The table lists minimum direct gaps for 18 crystals of space group Cm that contain oxygen, calculated at the r2SCAN level with GPAW. The mean atomic mass needs no calculation of the crystal and is derived from the formula alone.

| crystal | mean atomic mass (u) | minimum direct gap (eV) |
|---|---|---|
| Ta3SbN4O4 | 65 | 2.881 |
| LaYO3 | 55 | 4.128 |
| Sc2Cd3SnO8 | 48 | 1.660 |
| Ta2Nb4O15 | 46 | 3.215 |
| MgZn3Cd2O6 | 45 | 0.946 |
| HfIn4Si2GeO14 | 45 | 3.169 |
| LuNb2AlO8 | 43 | 3.778 |
| LaY5Al2O12 | 41 | 5.201 |
| MgZn4CdO6 | 41 | 1.109 |
| Mg2In2CdSiO8 | 39 | 2.019 |
| Mg2GeSnO4 | 38 | 2.418 |
| Mg2Zn3CdO6 | 38 | 1.678 |
| Mg2CdGeO4 | 37 | 1.352 |
| MgZn3O4 | 36 | 1.819 |
| ZrTi2GeO8 | 32 | 3.346 |
| Mg2SiSnO6 | 29 | 3.104 |
| MgZnSi2O6 | 24 | 2.571 |
| MgSiO3 | 20 | 2.272 |

Knowing the mean atomic mass of a crystal here says little about its minimum direct gap. The mean minimum direct gap is 1.461 eV for the 6 crystals that contain cadmium and 3.159 eV for all others. The minimum direct gap ranges from 0.946 eV for MgZn3Cd2O6 to 5.201 eV for LaY5Al2O12.